Computed minimum direct gap and lattice parameter a, crystals of space group I-4 that contain selenium

The table below lists the minimum direct gap and lattice parameter a of 12 crystals of space group I-4 that contain selenium, which I calculated with HSE06 in VASP.

```
crystal      minimum direct gap (eV)   a (Å)
Ga2CuAgSe4                     1.348  5.8148
GaInCuAgSe4                    1.069  5.9218
Al2CuAuSe4                     1.773  5.7535
Li2AlGaSe4                     3.625  5.8679
CdCu2SnSe4                     0.741  5.8241
Cu2ZnSnSe4                     0.901  5.7311
ZnCu2GeSe4                     1.188  5.6390
CdAgAuSiSe4                    0.988  5.8486
CuAgHgSiSe4                    0.938  5.8314
CdCu2GeSe4                     1.024  5.7243
CdCuAgSiSe4                    1.425  5.8233
ZnCuAgSiSe4                    1.468  5.5998
```

Set side by side, the lattice parameters a and minimum direct gaps of these crystals show no clear pattern. The lattice parameter a ranges from 5.5998 Å for ZnCuAgSiSe4 to 5.9218 Å for GaInCuAgSe4.